### Computed surface energy, work function, density of states near the Fermi level and mean nearest-neighbour distance for films with (11-20) faces

What follows are the calculated surface energy, work function, density of states near the Fermi level and mean nearest-neighbour distance of 6 films with (11-20) faces. The method was r2SCAN, and the program was the unnamed code.

| crystal | crystal structure | film | surface energy (J/m²) | work function (eV) | DOS within 0.2 eV of the Fermi level (states/eV per atom) | mean nearest-neighbour distance (Å) |
|---|---|---|---|---|---|---|
| MoC(11-20) | WC type | 8.7 Å | 3.580 | 4.26 | 0.420 | 2.124 |
| HfWN2(11-20) | P-6m2 | 8.8 Å | 2.645 | 4.34 | 0.461 | 2.118 |
| MoP(11-20) | WC type | 8.0 Å | 2.622 | 4.54 | 0.886 | 2.409 |
| V6Mo(11-20) | R-3 | 16.7 Å | 3.085 | 4.16 | 1.406 | 2.503 |
| TiTaNbC3(11-20) | P3m1 | 9.3 Å | 3.543 | 3.83 | 0.358 | 2.128 |
| InBSbN(11-20) | R3m | 5.4 Å | 0.603 | 4.58 | 0.289 | 1.824 |

Crystals with a larger mean nearest-neighbour distance tend to have a higher density of states near the Fermi level as well. Compare TiTaNbC3(11-20) with HfWN2(11-20). The mean nearest-neighbour distance is 2.128 Å for TiTaNbC3(11-20) and 2.118 Å for HfWN2(11-20). The density of states near the Fermi level is 0.358 states/eV per atom for TiTaNbC3(11-20) and 0.461 states/eV per atom for HfWN2(11-20). So TiTaNbC3(11-20) has the larger mean nearest-neighbour distance but the lower density of states near the Fermi level. Of all the crystals here, V6Mo(11-20) has the highest density of states near the Fermi level, at 1.406 states/eV per atom. InBSbN(11-20) has the lowest, at 0.289 states/eV per atom. On average, the density of states near the Fermi level is 0.904 states/eV per atom for the 3 crystals that contain molybdenum. For the rest, it is 0.369 states/eV per atom.